## Crystals that contain nitrogen: minimum optical phonon frequency, maximum zone-centre phonon frequency without LO shift and density

The table below lists the minimum optical phonon frequency, maximum zone-centre phonon frequency without LO shift and density of 14 crystals that contain nitrogen, calculated with PET-OMat-S in UPET 0.3.1.

```
crystal        structure  min. optical phonon at Γ (cm⁻¹)  max. phonon at Γ, no LO shift (cm⁻¹)  density (g/cm³)
Hf2Ti2VN5           I4mm                             81.0                                   618              9.1
HfTiV2N4            Pmm2                           −207.6                                   608              8.1
Zr2Nb3N5           P-6m2                             94.4                                   607              7.6
SiGe2Sn3N8          C2/m                            128.6                                   776              6.6
Ti2NbN3            P-3m1                            130.7                                   568              6.3
AlIn3B2N6           P31m                           −167.2                                  1022              5.8
YSc2InN4              Cm                            118.1                                   579              5.7
YSc2InN4            Pmmm                            111.9                                   589              5.7
Ga4Sb3N            P-43m                             67.6                                   402              5.6
GaIn7Sb7N             Cm                             22.1                                   505              5.6
Al5In3Sb4P2N2         Cm                             33.9                                   567              4.7
Al2GaN3             P3m1                            148.0                                   759              4.2
ScBN2               R-3m                           −506.5                                   736              4.1
Al5AsP3N              Cm                             84.8                                   626              2.8
```

The minimum optical phonon frequency and the density show no clear relation in this table.

A negative value in the frequency columns marks an imaginary frequency. Such a value shows that the structure, in this form, is not stable.